Table of distance to the site's neighbours and maximum gap near the Fermi level for point defects in crystals that contain zinc

For 10 point defects in crystals that contain zinc, the distance to the site's neighbours and maximum gap near the Fermi level were calculated with PBEsol, using VASP, and are summarised in the table.

```
crystal    crystal structure                      defect  mean distance to neighbours (Å)  max. gap near the Fermi level (eV)
ZnSb2O4             P4_2/mbc  Sn-doped, cell of 28 atoms                           2.0497                               1.468
Li2ZnCdF6                 R3  Na-doped, cell of 40 atoms                           2.1452                               3.743
Mg3ZnO4                   Cm                     6.25% F                           2.1998                               1.881
ZnS              zinc blende  Cu-doped, cell of 32 atoms                           2.2665                               1.875
ZnGeP2                 I-42d                      10% Au                           2.3807                               0.887
ZnSe                wurtzite  Al-doped, cell of 36 atoms                           2.4336                               1.246
ZnTe             zinc blende  Be-doped, cell of 32 atoms                           2.4650                               1.357
Zn6SeS5                 P3m1  Cd-doped, cell of 36 atoms                           2.5209                               1.532
ZnCd3Te4               P-43m  Au-doped, cell of 32 atoms                           2.7019                               0.541
ZnCd5Se6                  R3  In-doped, cell of 24 atoms                           2.7221                               0.383
```

The distance to the site's neighbours and the maximum gap near the Fermi level tend to move in opposite directions, a larger distance to the site's neighbours usually being accompanied by a smaller maximum gap near the Fermi level. An exception is seen for Cd-doped Zn6SeS5 and ZnGeP2 with 10% Au: Cd-doped Zn6SeS5 has the larger distance to the site's neighbours of the two (2.5209 Å against 2.3807 Å), yet its maximum gap near the Fermi level is larger (1.532 eV against 0.887 eV). A further exception is found for Mg3ZnO4 with 6.25% F and Sn-doped ZnSb2O4: Mg3ZnO4 with 6.25% F has the larger distance to the site's neighbours (2.1998 Å against 2.0497 Å), yet its maximum gap near the Fermi level is larger (1.881 eV against 1.468 eV). The largest maximum gap near the Fermi level in the table is found for Na-doped Li2ZnCdF6 (3.743 eV), the smallest for In-doped ZnCd5Se6 (0.383 eV).